### Crystals that contain indium: effective hole mass and minimum direct gap

We start from a table of 8 crystals that contain indium. The columns give the effective hole mass and minimum direct gap, which were obtained from r2SCAN calculations run in VASP. The mean atomic mass listed here follows from the formula and does not depend on the calculations.

<table>
<tr><th>crystal</th><th>hole mass (mₑ)</th><th>mean atomic mass (u)</th><th>minimum direct gap (eV)</th></tr>
<tr><td>AlIn2Sb3 (I-4m2)</td><td>0.09</td><td>103.7</td><td>0.605</td></tr>
<tr><td>Al2GaIn2Sb5 (Cm)</td><td>0.11</td><td>96.2</td><td>0.755</td></tr>
<tr><td>AlIn2Sb2P (I-4m2)</td><td>0.12</td><td>88.5</td><td>0.607</td></tr>
<tr><td>AlGa3In2As6 (Cm)</td><td>0.14</td><td>76.3</td><td>0.689</td></tr>
<tr><td>GaIn2AsP2 (Cm)</td><td>0.14</td><td>72.7</td><td>0.836</td></tr>
<tr><td>YSc5In2N8 (R3m)</td><td>0.44</td><td>41.0</td><td>1.679</td></tr>
<tr><td>Sc2Al2Ga2InN7 (Imm2)</td><td>0.52</td><td>35.4</td><td>1.955</td></tr>
<tr><td>Ba2YInSe5 (Cmc2_1)</td><td>0.57</td><td>97.0</td><td>1.624</td></tr>
</table>

As a rule, minimum direct gap and effective hole mass move together in this table. A larger minimum direct gap tends to come with a larger effective hole mass, though not in every case. Compare Al2GaIn2Sb5 and AlIn2Sb2P. Al2GaIn2Sb5 has the larger minimum direct gap, 0.755 eV against 0.607 eV. But its effective hole mass, 0.11 mₑ, is smaller than the 0.12 mₑ of AlIn2Sb2P. If we pick out the 3 crystals that contain antimony, their mean effective hole mass is 0.11 mₑ, compared with 0.36 mₑ for the remaining ones.